# Calculated band gaps for crystals that contain oxygen

The table lists the band gaps of 12 crystals that contain oxygen, calculated with PBE in GPAW. The crystal structures had been relaxed with PBEsol before these calculations. The mean atomic mass is not a calculated result but follows directly from the chemical formula.

```
crystal	band gap (eV)	mean atomic mass (u)
Ti4In2BO (P-3m1)	0.000	55.99
HfVO4 (Cmmm)	0.000	48.90
TiO2 (Fd-3m)	3.192	26.62
Ca2HfPtO6 (C2/m)	1.437	54.97
LiGaO2 (P4/mmm)	1.108	27.17
Li4PbO4 (Cmcm)	1.568	33.22
CO2 (P4_12_12)	6.729	14.67
In2CO (P-6m2)	0.000	64.41
ZrHfW2O8 (C222)	0.000	63.78
ScAl2BiO6 (R3)	2.965	40.39
TeO2 (P4_32_12)	2.876	53.20
Li2MnO2F (Cc)	0.343	19.97
```

The mean atomic mass mostly decreases as the band gap increases. Compared with Li2MnO2F, ScAl2BiO6 has a larger band gap (2.965 eV against 0.343 eV) but a higher mean atomic mass (40.39 u against 19.97 u), contrary to the trend.